**The density and volume per atom of crystals of space group P6/mmm**

Using PBEsol in VASP, we calculated the density and volume per atom of 8 crystals of space group P6/mmm, and the results are collected in the table below. Mean atomic masses come straight from the formulae rather than from the calculations.

| crystal | mean atomic mass (u) | density (g/cm³) | volume per atom (Å³) |
|---|---|---|---|
| Sb | 122 | 7.6 | 26.47 |
| YbGe2 | 106 | 8.5 | 20.83 |
| LaRu3Si2 | 83 | 8.4 | 16.36 |
| Mn3Sn2Cl | 73 | 6.2 | 19.45 |
| Cr | 52 | 7.6 | 11.40 |
| S | 32 | 2.4 | 21.99 |
| Be5Ge | 20 | 3.2 | 10.11 |
| NaC12 | 13 | 2.2 | 9.57 |

- On the whole, crystals with a larger volume per atom also have a higher mean atomic mass, though the rule is not strict.
- One pair that breaks the pattern is S and LaRu3Si2. Although S has a larger volume per atom (21.99 Å³, compared with 16.36 Å³ for LaRu3Si2), its mean atomic mass is lower (32 u, compared with 83 u).
- The volume per atom spans the range from 9.57 Å³ for NaC12 to 26.47 Å³ for Sb.